Computed values for point defects in crystals that contain indium: distance to the site's neighbours and change in volume per atom

Calculations with r2SCAN in the unnamed plane-wave code give the distance to the site's neighbours and change in volume per atom for each of the 7 point defects in crystals that contain indium in the table.

```
crystal      crystal structure                      defect  mean distance to neighbours (Å)  change in volume (%)
InS                       Pnnm                    12.5% Pb                           2.8539                −3.037
In5Bi2P3                 I-4m2                      20% Si                           2.5464                −4.845
Ga4In3As2P5                 Cm   S-doped, cell of 28 atoms                           2.5161                 0.016
Al4In3As7                  R3m   P-doped, cell of 42 atoms                           2.4340                −0.502
Al3Ga2InN6                  Pm  Se-doped, cell of 24 atoms                           2.3718                 6.818
AlIn2BN4                   I-4  Cd-doped, cell of 40 atoms                           2.2585                 0.061
GaIn3O6                     R3  Zr-doped, cell of 40 atoms                           2.1261                 1.088
```

No crystal in the table has a distance to the site's neighbours above that of InS with 12.5% Pb, which is 2.8539 Å, and none has one below that of Zr-doped GaIn3O6, which is 2.1261 Å. Crystals with a larger change in volume per atom tend to have a smaller distance to the site's neighbours, though not without exception. Compare InS with 12.5% Pb with In5Bi2P3 with 20% Si: the change in volume per atom is larger for InS with 12.5% Pb (−3.037 %) than for In5Bi2P3 with 20% Si (−4.845 %), while the distance to the site's neighbours of InS with 12.5% Pb (2.8539 Å) is larger than that of In5Bi2P3 with 20% Si (2.5464 Å). This is an exception to the tendency.